For this part of the report, 9 point defects in crystals that contain carbon were calculated with r2SCAN in VASP, and their maximum shift of a host atom and gap between filled and empty levels are given in the table.

<table>
<tr><th>crystal</th><th>crystal structure</th><th>defect</th><th>max. shift of a host atom (Å)</th><th>gap between filled and empty levels (eV)</th></tr>
<tr><td>SnGeSiC</td><td>P3m1</td><td>Si interstitial, cell of 33 atoms</td><td>1.45</td><td>0.00</td></tr>
<tr><td>Si5SnC6</td><td>P3m1</td><td>Si interstitial, cell of 49 atoms</td><td>1.04</td><td>0.03</td></tr>
<tr><td>Si7SnC8</td><td>Pm</td><td>Si vacancy (site 5 of 7), cell of 31 atoms</td><td>0.76</td><td>0.51</td></tr>
<tr><td>SrC2</td><td>C2/c</td><td>C vacancy, cell of 23 atoms</td><td>0.60</td><td>0.51</td></tr>
<tr><td>SiC</td><td>P3m1</td><td>O interstitial, cell of 41 atoms</td><td>0.46</td><td>1.75</td></tr>
<tr><td>KCaCO3F</td><td>P-6m2</td><td>Ca vacancy, cell of 27 atoms</td><td>0.29</td><td>0.25</td></tr>
<tr><td>Na2PtC2</td><td>P-3m1</td><td>Na vacancy, cell of 29 atoms</td><td>0.28</td><td>0.00</td></tr>
<tr><td>SiGe2C3</td><td>Cm</td><td>Si-on-C antisite (site 3 of 3), cell of 36 atoms</td><td>0.28</td><td>0.34</td></tr>
<tr><td>ZrSiC2</td><td>P3m1</td><td>C vacancy (next to 1 Si and 3 Zr), cell of 31 atoms</td><td>0.15</td><td>0.00</td></tr>
</table>

Across the table, the gap between filled and empty levels did not follow the maximum shift of a host atom in any clear way.